The following table gathers the distance to the site's neighbours, change in volume per atom and substitution energy of 14 point defects in crystals that contain carbon. All values come from calculations with PET-MAD-S 1.6, carried out in UPET.

| crystal | crystal structure | defect | mean distance to neighbours (Å) | change in volume (%) | substitution energy (eV) |
|---|---|---|---|---|---|
| YC2 | I4/mmm | Ge-doped, cell of 24 atoms | 1.806 | 3.23 | 2.15 |
| Hf5NbC6 | P-3m1 | Sn-doped, cell of 48 atoms | 2.323 | 0.72 | 4.44 |
| Si5Ge3C2 | Cm | Sn-doped, cell of 30 atoms | 2.463 | 1.79 | 1.41 |
| SiSn3C4 | P-43m | P-doped, cell of 32 atoms | 2.392 | 2.80 | −0.59 |
| Ti2CN | P4/mmm | Ge-doped, cell of 32 atoms | 2.332 | 3.77 | 3.93 |
| Zr3HfCN3 | P3m1 | B-doped, cell of 32 atoms | 2.333 | 0.72 | 1.32 |
| Ti2AlC | P6_3/mmc | Ga-doped, cell of 32 atoms | 2.965 | −0.17 | −0.24 |
| HfTi2CN2 | P3m1 | W-doped, cell of 24 atoms | 2.215 | −1.48 | 2.99 |
| Sc4C3 | I-43d | Na-doped, cell of 28 atoms | 2.469 | 0.77 | 3.85 |
| Nb2MoCN2 | P-6m2 | Ru-doped, cell of 24 atoms | 2.258 | 0.70 | 2.13 |
| Mo4BP2C | P-3m1 | Cl-doped, cell of 32 atoms | 2.688 | 1.03 | 0.73 |
| TaSiC2 | P3m1 | Al-doped, cell of 48 atoms | 2.023 | 0.58 | 0.03 |
| TiSiC2 | P6_3mc | Ga-doped, cell of 32 atoms | 2.043 | 0.95 | 1.67 |
| Si2GeC | P6_3mc | N-doped, cell of 32 atoms | 2.068 | 0.58 | 0.32 |

Within this set of crystals, the change in volume per atom and the substitution energy vary without any clear connection between them. Among the crystals, 5 contain silicon. Their substitution energy averages 0.57 eV, and that of the others averages 2.37 eV. The substitution energy ranges from −0.59 eV for P-doped SiSn3C4 up to 4.44 eV for Sn-doped Hf5NbC6.